The table below holds the densities of states near the Fermi level of 8 crystals of space group P-6m2, obtained from SCAN calculations performed in VASP. The crystal structures were relaxed beforehand with rev-vdW-DF2. Unlike the other columns, the mean atomic mass comes directly from the formula, not from the calculations.

```
crystal,mean atomic mass (u),DOS within 0.2 eV of the Fermi level (states/eV per atom)
ReMoTe4,132,0.59
TaWTe2Se2,130,0.54
ReMoSe4,100,0.58
ZrWSb2Cl2,98,0.46
TaMoSe2S2,83,0.47
ReMoS4,68,0.57
TiMoSe2S2,61,0.42
BSbN2,40,0.38
```

Crystals with a higher density of states near the Fermi level tend to have a higher mean atomic mass as well. Compared with ZrWSb2Cl2, ReMoS4 has a higher density of states near the Fermi level, 0.57 states/eV per atom against 0.46 states/eV per atom, and nevertheless a lower mean atomic mass, 68 u against 98 u. For the 3 crystals that contain rhenium, the density of states near the Fermi level averages 0.58 states/eV per atom, compared with 0.45 states/eV per atom for the rest. The density of states near the Fermi level spans from 0.38 states/eV per atom for BSbN2 to 0.59 states/eV per atom for ReMoTe4. Along the series ReMoS4 0.57 states/eV per atom, ReMoSe4 0.58 states/eV per atom, ReMoTe4 0.59 states/eV per atom, where one element moves down its group, the density of states near the Fermi level rises at each step.

Some of the crystals considered here are hypothetical, and calculations of this type cannot show whether they can be prepared.